We computed the Poisson's ratio, volume per atom and Young's modulus of 20 crystals that contain selenium at the MACE-MPA-0+D3(BJ) level in MACE, and the table gathers the values.

| crystal | structure | Poisson's ratio | volume per atom (Å³) | Young's modulus (GPa) |
|---|---|---|---|---|
| SeI2 | rutile | 0.3368 | 40.6 | 12.39 |
| HgSe | wurtzite | 0.3984 | 29.7 | 26.92 |
| InCdAgSe3 | Cm | 0.4008 | 28.2 | 27.51 |
| Bi5Sb3Se12 | Pm | 0.3230 | 27.7 | 36.37 |
| SiSn4Se10 | P-3m1 | 0.2612 | 24.8 | 41.37 |
| BiSb3Se6 | Cm | 0.3041 | 26.7 | 42.47 |
| Bi2Sb6Te6Se5S | Pm | 0.2991 | 29.2 | 43.92 |
| Bi4As2Se3 | P-3m1 | 0.3239 | 27.7 | 44.95 |
| ZrSn2Se3S3 | Cm | 0.2464 | 24.1 | 45.38 |
| LiMg2AlSe4 | I-42m | 0.3245 | 24.3 | 49.07 |
| Ga4TeSe3 | Cm | 0.2583 | 25.7 | 49.42 |
| Al6Se5S | Cm | 0.2633 | 24.3 | 54.99 |
| Hf3Se2S4 | Cm | 0.2302 | 22.3 | 62.77 |
| Zn5CdSe2S4 | P3m1 | 0.3369 | 21.5 | 67.75 |
| MoTeSe | R3m | 0.2833 | 22.1 | 69.03 |
| Sn2SeS3 | R-3m | 0.2559 | 23.5 | 70.66 |
| WMoTeSe3 | C2/m | 0.2656 | 21.6 | 88.68 |
| W3MoTe2Se2S4 | Pm | 0.2391 | 20.0 | 91.29 |
| La4SeSO12 | C2 | 0.3416 | 14.0 | 108.49 |
| W2MoSe2S4 | Cm | 0.2279 | 18.5 | 118.04 |

The volume per atom ranges from 14.0 Å³ for La4SeSO12 to 40.6 Å³ for SeI2. Crystals with a higher Young's modulus tend to have a smaller volume per atom, though not necessarily without exceptions. Bi4As2Se3 and SiSn4Se10 run against this pattern. Bi4As2Se3 has the higher Young's modulus (44.95 GPa vs. 41.37 GPa), and still its volume per atom, 27.7 Å³, is larger than the 24.8 Å³ found for SiSn4Se10. The mean volume per atom is 20.0 Å³ among the 3 entries that contain tungsten and 25.7 Å³ among those that do not.